# Point defects in crystals that contain selenium: density of states near the Fermi level, outward shift of the neighbours and defect formation energy

All values in the table below are results of calculations with r2SCAN+D3(BJ) in VASP 6.6.1. They give the density of states near the Fermi level, outward shift of the neighbours and defect formation energy of 9 point defects in crystals that contain selenium.

| crystal | crystal structure | defect | DOS within 0.4 eV of the Fermi level (states/eV per atom) | mean outward shift of neighbours (Å) | defect formation energy (eV) |
|---|---|---|---|---|---|
| NiTeSe | P3m1 | Te vacancy, cell of 26 atoms | 0.524 | 0.10 | 1.333 |
| HfTiTe2Se2 | P3m1 | Te-on-Se antisite (next to 3 Ti), cell of 24 atoms | 0.244 | 0.08 | 0.732 |
| Pt3Se4S2 | P3m1 | Pt vacancy (site 3 of 3), cell of 35 atoms | 0.332 | 0.07 | 4.104 |
| Ta2Mo2Se7S | P3m1 | Mo vacancy (site 1 of 2), cell of 35 atoms | 0.584 | 0.06 | 5.734 |
| TaWSe2S2 | P3m1 | Ta vacancy, cell of 23 atoms | 0.240 | 0.04 | 4.563 |
| Bi3Sb3Se4S2 | P3m1 | Sb-on-Se antisite (site 2 of 4), cell of 36 atoms | 0.182 | 0.01 | 1.175 |
| HfTaSe4 | P-3m1 | Hf vacancy, cell of 23 atoms | 0.586 | 0.00 | 7.352 |
| PtSeS | P3m1 | S-on-Se antisite (site 2 of 3), cell of 36 atoms | 0.080 | −0.03 | −0.119 |
| Ta2Se | P4/nmm | Ta vacancy (8-fold site), cell of 23 atoms | 0.439 | −0.05 | 1.030 |

With respect to the outward shift of the neighbours, the extremes are the Te vacancy in NiTeSe at 0.10 Å and the Ta vacancy in Ta2Se at −0.05 Å. The outward shift of the neighbours gives no reliable indication of the density of states near the Fermi level in this set.